We look at 8 films that contain tellurium. The table gives their density of states near the Fermi level, band gap and surface energy. The values were calculated in GPAW with PBEsol.

| crystal | crystal structure | film | DOS within 0.2 eV of the Fermi level (states/eV per atom) | band gap (eV) | surface energy (J/m²) |
|---|---|---|---|---|---|
| Ta2NbTe6(010) | C2/m | 5.4 Å | 0.656 | 0.0 | 0.7 |
| VNiTe4(010) | P2_1/m | 5.4 Å | 0.420 | 0.0 | 0.6 |
| AgSbTe2(11-20) | R-3m | 6.4 Å | 0.443 | 0.0 | 0.5 |
| ZnCuTe2(11-20) | P3m1 | 6.2 Å | 0.743 | 0.0 | 0.4 |
| CoCuTe4(001) | P2_1/c | 9.5 Å | 0.680 | 0.0 | 0.5 |
| NiTe2(10-10) | CdI2 type | 16.6 Å | 0.536 | 0.0 | 0.6 |
| Pd2TeSe3(100) | P2_1 | 6.3 Å | 0.253 | 0.0 | 0.3 |
| TeSe(001) | P4/mmm | 9.4 Å | 0.562 | 0.0 | 0.2 |

Ta2NbTe6(010) has the highest surface energy in the table, 0.7 J/m². The lowest surface energy belongs to TeSe(001), with 0.2 J/m². Is the density of states near the Fermi level related to the surface energy here? The table shows no clear link.